The following table collects the band gap, ionisation energy and mean nearest-neighbour distance for 8 films with (110) faces. Every entry comes from a calculation with PBE in VASP.

```
crystal         crystal structure                     film  band gap (eV)  ionisation energy (eV)  mean nearest-neighbour distance (Å)
In3P2N(110)                     –   13 Å, N at the surface          0.154                   4.756                                2.380
Ga5Sb2As3(110)                  –  10 Å, Sb at the surface          0.351                   4.452                                2.496
AlSb(110)             zinc blende                    8.7 Å          0.778                   4.860                                2.683
BN(110)                         –    9 Å, B at the surface          2.304                   6.649                                1.526
Mg3ZnO4(110)               P4/mmm                   10.7 Å          2.355                   4.860                                2.117
TlI(110)                rock salt                   15.1 Å          2.448                   5.399                                3.408
CsI(110)                rock salt                   16.7 Å          3.429                   5.120                                3.844
Rb2BrCl(110)               P4/mmm                    5.8 Å          3.881                   5.420                                3.402
```

In most rows, the ionisation energy is higher when the band gap is larger. This is a tendency rather than a strict rule. Compare CsI(110) and BN(110). CsI(110) has the larger band gap, 3.429 eV against 2.304 eV. But its ionisation energy, 5.120 eV, is lower than the 6.649 eV of BN(110). Of all the crystals listed, BN(110) has the highest ionisation energy, 6.649 eV, while Ga5Sb2As3(110) has the lowest, 4.452 eV.